# Overview of the calculated effective hole mass and formation energy of crystals that contain selenium

Listed below are the effective hole mass and formation energy of 17 crystals that contain selenium, as calculated with r2SCAN+D3(BJ) in the unnamed plane-wave code.

```
crystal,structure,hole mass (mₑ),formation energy (eV/atom)
Mg3Te2Se,P3m1,0.60,-1.15
H3Se2C4NO,P-1,0.51,-0.10
Si4Se7S,P3m1,0.40,-0.43
Ga2Se5,C2/m,0.73,-0.46
In2SeS,R3m,0.28,-0.71
Zr2HfSe2S4,Cm,0.32,-1.78
GaAg2BSe3S,P1,0.75,-0.38
H2SeC4N,P2_1/c,2.80,0.11
In3TeSeS,Cm,0.29,-0.60
Zr4Se3S5,P1,0.44,-1.70
CeSeO,half-Heusler,1.22,-2.05
Ga2Se2S3,C2/m,0.37,-0.50
GaIn3Se2S2,Pm,0.31,-0.70
WMoSe2S2,P-6m2,0.77,-0.83
Zn4Cd4SeS7,P3m1,0.47,-0.88
Zr2Se3S,P2_1,0.43,-1.57
In4TeSeS2,Cm,0.31,-0.64
```

The formation energy is highest for H2SeC4N (0.11 eV/atom) and lowest for CeSeO (−2.05 eV/atom). A clear correlation between effective hole mass and formation energy is not found in the present data. For the remaining crystals the mean formation energy is −0.67 eV/atom, whereas for the 3 crystals that contain zirconium it is −1.68 eV/atom.